Crystals of space group P3m1: volume per atom and maximum zone-centre phonon frequency without LO shift

Below you find the volume per atom and maximum zone-centre phonon frequency without LO shift of 14 crystals of space group P3m1. None of these values were measured. They were calculated with SevenNet-l3i5 in SevenNet 0.13.0.

```
crystal      volume per atom (Å³)  max. phonon at Γ, no LO shift (cm⁻¹)
LuScO3                       12.0                                   528
Hf3Al2W3C4                   14.0                                   630
AlGa3In2Sb6                  32.2                                   253
InNiAg                       16.9                                   251
Si7SnC8                      11.2                                   898
Si7C9                        10.1                                  1102
Mg2PBr                       23.1                                   295
MgCd3Cu2O6                   14.1                                   508
Al3NiPt                      15.0                                   357
InCuAu2                      18.1                                   191
ZrSiC2                       13.6                                   808
Al2Sb4As3P3                  29.9                                   429
TiRuCN                       10.3                                   624
Si5Sn7                       28.9                                   394
```

- The maximum zone-centre phonon frequency without LO shift and the volume per atom tend to move in opposite directions. Where the maximum zone-centre phonon frequency without LO shift is higher, the volume per atom is usually smaller. A few crystals may not follow this.
- Here is one exception. The maximum zone-centre phonon frequency without LO shift of Al2Sb4As3P3 is 429 cm⁻¹, and that of InNiAg is 251 cm⁻¹. So Al2Sb4As3P3 has the higher maximum zone-centre phonon frequency without LO shift. But the volume per atom of Al2Sb4As3P3 is larger: 29.9 Å³, compared with 16.9 Å³ for InNiAg.
- Take the 5 crystals that contain carbon. Their volume per atom averages 11.8 Å³. The other crystals average 21.1 Å³.